## Computed bulk modulus and volume per atom of crystals that contain silver

The table below lists bulk modulus and volume per atom for 13 crystals that contain silver, all calculated with PET-OMat-S in UPET.

```
crystal                    bulk modulus (GPa)  volume per atom (Å³)
TaCu2AgTe2S2 (P2)                       30.12                25.963
La2ZnAg2Sn (Pc)                         54.49                25.400
SrAg2As2 (P4/nmm)                       61.39                22.737
In3Ag5 (P-3m1)                          56.92                21.184
NaLi2AgCl4 (R3m)                        30.04                19.901
HfAgGe (I4/mmm)                        114.26                18.377
GaCuAg5Sn (Amm2)                        75.70                17.750
Al8AgAu4Pt3 (P1)                       110.39                17.024
Nb3AlAgMo3 (Pmm2)                      168.74                16.836
Ti2Ag2SiGe (Pmn2_1)                    119.15                16.458
Ti2NbCo4Ag (P2/m)                      166.62                13.564
Al4Co2AgRu (I4/mmm)                    158.93                13.169
TaAgO3 (cubic perovskite)              202.24                12.774
```

The largest volume per atom in the table belongs to TaCu2AgTe2S2 (25.963 Å³), the smallest to TaAgO3 (12.774 Å³). As a rule, crystals with a larger volume per atom here have a lower bulk modulus, though not every pair follows it. The tendency does not hold for La2ZnAg2Sn compared with NaLi2AgCl4. Although the volume per atom of La2ZnAg2Sn is larger, at 25.400 Å³ against 19.901 Å³, its bulk modulus of 54.49 GPa is higher than the 30.04 GPa of NaLi2AgCl4.